**Table of band gap and formation energy for crystals of space group P-3m1 that contain selenium**

Using GPAW 26.7.0 with r2SCAN+D3(BJ), I obtained the band gap and formation energy of 10 crystals of space group P-3m1 that contain selenium, listed in the table below. The column with the mean atomic mass is determined by the formula of each crystal rather than by the calculations.

```
crystal     mean atomic mass (u)  band gap (eV)  formation energy (eV/atom)
Zr3TiSe8                      79            0.3                       -1.50
Hf2TiSe6                      98            0.2                       -1.46
ZrHfTe2Se2                   114            0.0                       -1.28
TaWSe4                       113            0.0                       -0.77
WMoSe4                        99            1.0                       -0.70
HfSn3Se8                      97            0.5                       -0.68
GaInSe2                       86            0.9                       -0.65
TaSnSe4                      103            0.0                       -0.64
Ga2TeSe                       87            1.0                       -0.53
Re2SeS3                       91            0.0                       -0.37
```

Within this set, the formation energy and the mean atomic mass vary without any evident connection. Separating the 3 crystals that contain hafnium from the rest gives mean formation energies of -1.14 eV/atom and -0.74 eV/atom, respectively. Re2SeS3 has the highest formation energy in the table, at -0.37 eV/atom, while the lowest formation energy, -1.50 eV/atom, belongs to Zr3TiSe8.